**Exercise: minimum direct gaps for a set of crystals of two elements**

The minimum direct gaps of 13 crystals of two elements appear in the table that follows. They come from calculations with PBE0, carried out in PySCF. Before these calculations were made, each structure was relaxed using r2SCAN+D3(BJ). The mean atomic mass is simply worked out from the formula, and so stands apart from the calculated values.

| crystal | structure | mean atomic mass (u) | minimum direct gap (eV) |
|---|---|---|---|
| GeC | P6_3/mmc | 42.3 | 1.873 |
| TeI2 | rutile | 127.1 | 2.170 |
| SeI2 | rutile | 110.9 | 2.409 |
| SI2 | rutile | 95.3 | 2.565 |
| HfSe2 | CdI2 type | 112.1 | 2.987 |
| AuBr | P4_2/ncm | 138.4 | 2.993 |
| BaS2 | I4/mmm | 67.2 | 3.081 |
| AuI | P4_2/ncm | 161.9 | 3.225 |
| BaS2 | Cmmm | 67.2 | 3.246 |
| SnS2 | CdI2 type | 60.9 | 3.397 |
| AuCl | P4_2/ncm | 116.2 | 3.504 |
| AsI3 | R-3 | 113.9 | 3.572 |
| PBr3 | P6_3 | 67.7 | 4.764 |

No crystal in the table exceeds the minimum direct gap of PBr3, which is 4.764 eV, and none falls below that of GeC, which is 1.873 eV. The mean atomic mass does not follow the minimum direct gap in any obvious way here. Down one group of the periodic table the minimum direct gap falls at every step: SI2 2.565 eV, SeI2 2.409 eV, TeI2 2.170 eV. The minimum direct gap hardly distinguishes AuI (3.225 eV) from BaS2 (Cmmm) (3.246 eV), yet their mean atomic masses differ markedly, at 161.9 u and 67.2 u.